Densities for a set of crystals that contain phosphorus

For 17 crystals that contain phosphorus, densities were calculated with CP2K at the LDA level, and the results are collected below. Unlike the other columns, the mean atomic mass comes from the formula and not from the calculations.

```json
[
  {"crystal": "BP", "structure": "zinc blende", "density (g/cm³)": 3.07, "mean atomic mass (u)": 21},
  {"crystal": "Mn3PO7", "structure": "R3m", "density (g/cm³)": 4.18, "mean atomic mass (u)": 28},
  {"crystal": "Mn2FeP6C6", "structure": "P-31m", "density (g/cm³)": 2.89, "mean atomic mass (u)": 28},
  {"crystal": "AlGaPN", "structure": "R3m", "density (g/cm³)": 3.90, "mean atomic mass (u)": 35},
  {"crystal": "Al4SbP3", "structure": "P-43m", "density (g/cm³)": 3.06, "mean atomic mass (u)": 40},
  {"crystal": "Al2GaInP4", "structure": "Cm", "density (g/cm³)": 3.57, "mean atomic mass (u)": 45},
  {"crystal": "Al4As3P", "structure": "Cc", "density (g/cm³)": 3.48, "mean atomic mass (u)": 45},
  {"crystal": "Ag3SiP7", "structure": "P2_1/m", "density (g/cm³)": 4.81, "mean atomic mass (u)": 52},
  {"crystal": "AlGa3SbPN2", "structure": "Pm", "density (g/cm³)": 5.14, "mean atomic mass (u)": 52},
  {"crystal": "SbP3", "structure": "Pm", "density (g/cm³)": 4.50, "mean atomic mass (u)": 54},
  {"crystal": "Al6Sb2As3P", "structure": "Pmm2", "density (g/cm³)": 3.84, "mean atomic mass (u)": 55},
  {"crystal": "GaNi5P", "structure": "P4/mmm", "density (g/cm³)": 8.61, "mean atomic mass (u)": 56},
  {"crystal": "AlIn2P3", "structure": "Cc", "density (g/cm³)": 4.19, "mean atomic mass (u)": 58},
  {"crystal": "CoNiPI", "structure": "P3m1", "density (g/cm³)": 6.15, "mean atomic mass (u)": 69},
  {"crystal": "Ga2SbP", "structure": "P3m1", "density (g/cm³)": 5.14, "mean atomic mass (u)": 73},
  {"crystal": "Ti2As3P2I3", "structure": "Cm", "density (g/cm³)": 5.30, "mean atomic mass (u)": 76},
  {"crystal": "AlIn4As3P2", "structure": "Cm", "density (g/cm³)": 5.06, "mean atomic mass (u)": 77}
]
```

Ranked by density, GaNi5P stands at the top with 8.61 g/cm³ and Mn2FeP6C6 at the bottom with 2.89 g/cm³. Looking across the table, mean atomic mass and density tend to rise together, although the trend is not strict. For AlIn4As3P2 and GaNi5P, things go the other way: AlIn4As3P2 leads in mean atomic mass with 77 u against 56 u, but its density is lower, at 5.06 g/cm³ compared with 8.61 g/cm³. Although its atoms are heavier, AlIn4As3P2 is the less dense of the two, because they take up more room: 25.34 Å³ per atom against 10.86 Å³ for GaNi5P. Density is mean atomic mass over volume per atom, so this accounts for the difference. AlIn2P3 and AlGa3SbPN2 also go against the tendency. Although the mean atomic mass of AlIn2P3 is higher (58 u against 52 u), its density of 4.19 g/cm³ is lower than the 5.14 g/cm³ found for AlGa3SbPN2. The lower density of AlIn2P3 compared with AlGa3SbPN2 comes from the volume per atom, 23.07 Å³ against 16.83 Å³. That outweighs the heavier atoms of AlIn2P3, since density is mean atomic mass divided by volume per atom. Although Al6Sb2As3P and GaNi5P have nearly the same mean atomic mass (55 u and 56 u), their densities differ clearly, at 3.84 g/cm³ and 8.61 g/cm³.